Films that contain cobalt: density of states near the Fermi level and net spin moment per atom

For 12 films that contain cobalt, the density of states near the Fermi level and net spin moment per atom shown below come from calculations with PBEsol, run in GPAW with local orbitals.

```
crystal	crystal structure	film	DOS within 0.2 eV of the Fermi level (states/eV per atom)	net moment per atom (μB)
Fe5Co2(110)	C2/m	3.8 Å	1.045	2.48
CoCu4(100)	C2/m	7.3 Å	0.819	0.32
CoCu(100)	P4/nmm	3.6 Å	0.911	0.91
FeCoPt2(110)	Pmmm	4.3 Å	1.073	1.49
CoAg(11-20)	WC type	5.3 Å	0.996	0.86
VCo2Sn(110)	Heusler	4.2 Å	1.314	0.00
Co2Ag(110)	I4/mmm	3.8 Å	1.191	1.27
Al2CoRu(110)	Heusler	4.1 Å	1.315	0.33
MnGaCo2(110)	Heusler	6.0 Å	0.951	1.14
CoS2(001)	Pa-3	8.1 Å	0.521	0.00
AlCo2Pt(100)	I4/mmm	7.3 Å	1.230	0.72
Al2Co(11-20)	CdI2 type	4.1 Å	0.886	0.31
```

As for net spin moment per atom and density of states near the Fermi level, the table gives no sign that one tracks the other.